For 8 crystals that contain gallium, the minimum direct gaps were calculated with HSE06@PBE using GPAW, and the results are gathered in the following table. The crystal structures used in these calculations had previously been relaxed with PBEsol. Unlike the other columns, the mean atomic mass is not calculated but simply follows from the formula of each crystal.

```
crystal     structure  minimum direct gap (eV)  mean atomic mass (u)
LiGaF4          P-43m                    7.963                 25.44
NaGaO2         Pna2_1                    4.636                 31.18
GaAsO4         P3_121                    5.199                 34.77
Ga3AlN4         I-42m                    3.635                 36.52
AlGa3P4         I-42m                    2.289                 45.01
Al2GaIn2P5         C2                    2.672                 50.82
Al2Ga2As3P         Cm                    1.841                 56.14
AlGaInAs3      C222_1                    1.282                 72.72
```

The minimum direct gap and the mean atomic mass tend to run in opposite directions here: a larger minimum direct gap usually goes together with a lower mean atomic mass. An exception can be seen in GaAsO4 compared with NaGaO2, since GaAsO4 has a larger minimum direct gap (5.199 eV as opposed to 4.636 eV) but a higher mean atomic mass (34.77 u as opposed to 31.18 u). For the 5 crystals that contain aluminium, the minimum direct gap averages 2.344 eV, whereas for the remaining crystals it averages 5.933 eV. Within this set, LiGaF4 has the largest minimum direct gap, at 7.963 eV, whereas AlGaInAs3 has the smallest minimum direct gap, at 1.282 eV.

It should be kept in mind that such calculations do not establish whether every one of these crystals can be synthesised, and some are known only as hypothetical structures.